Crystals of the Cu3Au type that contain palladium, calculated density of states near the Fermi level and lattice parameter a

The table lists density of states near the Fermi level and lattice parameter a for 6 crystals of the Cu3Au type that contain palladium. All values were calculated with r2SCAN+rVV10 in the unnamed code.

```
crystal  DOS within 0.2 eV of the Fermi level (states/eV per atom)  a (Å)
Fe3Pd                                                        0.949   3.72
Cd3Pd                                                        0.290   4.17
Li3Pd                                                        0.302   3.86
Cu3Pd                                                        0.358   3.66
Au3Pd                                                        0.330   4.05
PdRu3                                                        1.115   3.80
```

Cd3Pd has the largest lattice parameter a in the table, at 4.17 Å. Cu3Pd has the smallest, at 3.66 Å. Where the density of states near the Fermi level is higher, the lattice parameter a is mostly smaller. An exception: PdRu3 has a higher density of states near the Fermi level than Cu3Pd (1.115 states/eV per atom against 0.358 states/eV per atom), yet its lattice parameter a of 3.80 Å is larger than the 3.66 Å of Cu3Pd.